## Computed outward shift of the neighbours and maximum shift of a host atom for a set of point defects in crystals that contain phosphorus

We calculated the outward shift of the neighbours and maximum shift of a host atom of 14 point defects in crystals that contain phosphorus with PET-OMat-S as implemented in UPET 0.3.1, and the values are collected in the table.

| crystal | crystal structure | defect | mean outward shift of neighbours (Å) | max. shift of a host atom (Å) |
|---|---|---|---|---|
| B2PN | R3m | N vacancy, cell of 27 atoms | −0.39 | 1.7 |
| In2PN | R3m | P vacancy, cell of 27 atoms | −0.18 | 0.4 |
| Al5As4P | R3m | Al vacancy (site 3 of 5), cell of 29 atoms | −0.16 | 0.3 |
| Ca3As2P | P-62m | P vacancy, cell of 35 atoms | −0.16 | 0.2 |
| GaInP2 | R3m | P-on-In antisite, cell of 28 atoms | −0.13 | 0.3 |
| AlGa3AsP3 | R3m | P vacancy (site 2 of 3), cell of 31 atoms | −0.10 | 0.3 |
| Al2Ga4SbP5 | Cm | P vacancy (site 4 of 5), cell of 23 atoms | −0.09 | 0.6 |
| Ti2AlNi2P | R3m | Ti vacancy (4-fold site), cell of 23 atoms | −0.06 | 0.1 |
| AlSiP3 | Pnma | P-on-Si antisite, cell of 40 atoms | −0.03 | 0.0 |
| Nb2PC | P6_3/mmc | C vacancy, cell of 31 atoms | 0.06 | 0.1 |
| Al3In2As3P2 | R3m | Al-on-As antisite (next to 3 Al and 1 In), cell of 30 atoms | 0.08 | 0.1 |
| Na4CuAuP2 | C2/m | Au-on-P antisite, cell of 32 atoms | 0.11 | 0.2 |
| Ga4PN3 | P3m1 | Ga vacancy (site 2 of 4), cell of 31 atoms | 0.15 | 0.5 |
| Ga3In3Sb4P2 | C222 | P vacancy (site 2 of 2), cell of 23 atoms | 0.16 | 0.8 |

The outward shift of the neighbours ranged from −0.39 Å for the N vacancy in B2PN to 0.16 Å for the P vacancy in Ga3In3Sb4P2. In this set of crystals, the outward shift of the neighbours varied without any apparent dependence on the maximum shift of a host atom.